For 9 films with (001) faces that contain oxygen, we calculated the ionisation energy, electron affinity and minimum direct gap. The calculations used LDA and were carried out in SIESTA. The crystal structures were relaxed beforehand with PBEsol.

| crystal | crystal structure | film | ionisation energy (eV) | electron affinity (eV) | minimum direct gap (eV) |
|---|---|---|---|---|---|
| Ba2PbO4(001) | I4/mmm | 19.9 Å | 3.817 | 2.5 | 1.40 |
| Ag2CO3(001) | P2_1/m | 4.9 Å | 6.009 | 4.5 | 1.95 |
| ZrTiO4(001) | P2/c | 7.6 Å | 6.183 | 3.8 | 2.37 |
| MgGeO3(001) | C2/m | 12.5 Å | 6.602 | 4.3 | 2.54 |
| Al2Ga2GeO8(001) | C2/m | 15.2 Å | 7.018 | 5.7 | 1.34 |
| SnO2(001) | Pbcn | 7.9 Å | 7.441 | 6.9 | 0.55 |
| TiGeO4(001) | I4_1/a | 5.1 Å | 7.608 | 4.8 | 2.78 |
| SiO2(001) | P4_12_12 | 5.3 Å | 8.134 | 4.7 | 3.41 |
| SiGeO4(001) | P-42_1m | 5.6 Å | 8.202 | 5.4 | 3.01 |

Look down the table, and a pattern appears. A larger electron affinity generally goes with a higher ionisation energy. The tendency does not hold for Al2Ga2GeO8(001) and SiO2(001). Of the two, Al2Ga2GeO8(001) has the larger electron affinity, at 5.7 eV compared with 4.7 eV. But its ionisation energy of 7.018 eV is lower than the 8.134 eV of SiO2(001). Of all the crystals here, SnO2(001) has the largest electron affinity, at 6.9 eV. Ba2PbO4(001) has the smallest, at 2.5 eV.